### Crystals of space group P-3m1, minimum direct gaps

Table of minimum direct gaps for 8 crystals of space group P-3m1. The calculations were done in the unnamed plane-wave code with HSEsol. Before these calculations, all structures had been relaxed with rVV10. The mean atomic mass doesn't depend on the calculations at all. It follows from the formula.

```
crystal	mean atomic mass (u)	minimum direct gap (eV)
Hf3Se2S4	91.29	2.10
Sc2CCl2	34.56	1.97
Y2Ge2Te5	106.79	1.29
Pt3Se2S4	96.82	1.15
Sc2Ge2Te5	97.02	1.12
Al2Ge2O5	31.02	1.02
Pb2Sb2O5	81.99	0.85
Ge2Sb2Te5	114.09	0.64
```

The minimum direct gap of Hf3Se2S4 is largest in the table at 2.10 eV, while that of Ge2Sb2Te5 is smallest at 0.64 eV. We see no clear connection between minimum direct gap and mean atomic mass for these crystals. Splitting the table: the 4 crystals that contain germanium average 1.02 eV in minimum direct gap, the rest 1.52 eV.